This table gives calculated values, not measured ones: the work function, surface energy, density of states near the Fermi level and mean nearest-neighbour distance of 9 films with (100) faces, obtained with r2SCAN in the unnamed code.

```
crystal          crystal structure    film  work function (eV)  surface energy (J/m²)  DOS within 0.2 eV of the Fermi level (states/eV per atom)  mean nearest-neighbour distance (Å)
Al3Ru4Mo(100)               I4/mmm   6.4 Å                4.86                   2.67                                                        0.8                               2.5610
TiGe2(100)                    Fddd   6.2 Å                4.13                   1.64                                                        0.8                               2.5386
Ag2Mo3(100)                   C2/m  20.4 Å                4.02                   2.65                                                        0.6                               2.5577
LaCo2Ge2(100)               I4/mmm   8.0 Å                4.07                   1.44                                                        0.6                               2.4283
HfTiMo2Si4(100)               C2/m   6.3 Å                3.93                   2.27                                                        0.6                               2.4427
TiTa2Si2(100)               P4/mbm  13.2 Å                4.28                   3.00                                                        0.6                               2.5119
BaMgAgGe2(100)               I-4m2   6.8 Å                3.54                   0.95                                                        0.5                               2.7554
Al4Cu3(100)                   C2/m   4.4 Å                4.42                   1.11                                                        0.3                               2.5627
NiSi(100)                     Pmmn  17.7 Å                4.87                   1.60                                                        0.3                               2.3083
```

We find no clear link between the work function and the mean nearest-neighbour distance in this set. For the 3 crystals that contain germanium, the mean work function comes to 3.91 eV. The remaining crystals average 4.40 eV.